### Crystals of space group Cm, minimum direct gap and volume per atom

I calculated the minimum direct gap and volume per atom of 14 crystals of space group Cm with optB88-vdW in CP2K, and the table below lists the results. Unlike the other columns, the mean atomic mass is not computed but read off the formula.

```
crystal      mean atomic mass (u)  minimum direct gap (eV)  volume per atom (Å³)
Sc2GaB3N6                   23.01                    1.172                10.305
SiGeSnN4                    39.35                    0.943                10.893
Al4SbAs2P                   51.31                    1.056                24.372
Al3Ga3As4P2                 54.31                    0.873                22.799
Si3Ge7                      59.27                    0.424                22.893
CdGeSn2O4                   60.81                    0.748                16.910
WMoS4                       68.01                    1.644                18.235
GeSn2Se3S3                  71.46                    0.584                24.318
ZrHfSe2S2                   81.96                    0.643                24.206
PtSn2Se3S3                  85.07                    1.005                23.738
W2SeS3                      90.47                    1.599                19.077
Hf4TeSe2S5                  96.65                    0.170                24.248
Sc2Ge2Te5                   97.02                    1.182                29.996
W2TeSe3                    122.03                    1.211                22.960
```

The minimum direct gap runs from 0.170 eV for Hf4TeSe2S5 up to 1.644 eV for WMoS4. The volume per atom does not follow the minimum direct gap in any obvious way here. The minimum direct gap hardly separates Sc2GaB3N6 from Sc2Ge2Te5 (1.172 eV against 1.182 eV), while the volume per atom does: 10.305 Å³ against 29.996 Å³.